## Computed electron affinity, minimum direct gap and ionisation energy for films with (110) faces that contain silicon

The table below lists the calculated electron affinity, minimum direct gap and ionisation energy of 13 films with (110) faces that contain silicon. All values were obtained with r2SCAN in VASP 6.6.1. The calculations start from structures that had already been relaxed with PBE.

```
crystal         crystal structure                     film  electron affinity (eV)  minimum direct gap (eV)  ionisation energy (eV)
K2SiF6(110)                 Fm-3m                    5.8 Å                    0.93                    7.805                    8.74
K2SiHF5(110)                    –   12 Å, H at the surface                    0.54                    5.651                    6.19
SiGeO4(110)                C222_1                   15.2 Å                    3.87                    4.804                    8.66
SiO2(110)                   I-42d                    7.1 Å                    4.34                    4.164                    8.47
SiCO4(110)                 C222_1                   13.5 Å                    5.43                    3.656                    9.08
MgSiN2(110)                 I-42d                    6.5 Å                    2.66                    3.076                    5.43
SiC(110)              zinc blende          9.3 Å, H-capped                    2.88                    2.411                    5.29
GeSiC2(110)                 I-42d         11.1 Å, H-capped                    2.60                    2.401                    4.97
Si7Te2S12(110)                  –  14 Å, Te at the surface                    4.15                    1.943                    6.05
Si5Te2S8(110)                   –  10 Å, Te at the surface                    4.16                    1.937                    6.04
Si(110)                   diamond          5.8 Å, H-capped                    3.30                    1.748                    5.05
SiGe(110)             zinc blende         15.8 Å, H-capped                    3.46                    1.150                    4.61
TiNiSi(110)          half-Heusler                    7.9 Å                    3.98                    0.242                    4.20
```

Crystals with a larger minimum direct gap tend to have a higher ionisation energy as well. The trend does not hold for K2SiHF5(110) and SiCO4(110). Although the minimum direct gap of K2SiHF5(110), 5.651 eV, is larger than that of SiCO4(110), 3.656 eV, its ionisation energy is lower, at 6.19 eV against 9.08 eV. For the 3 crystals that contain oxygen, the mean ionisation energy comes to 8.74 eV, against 5.66 eV for all others. Of all the entries, SiCO4(110) reaches the highest ionisation energy, 9.08 eV, whereas TiNiSi(110) shows the lowest, 4.20 eV.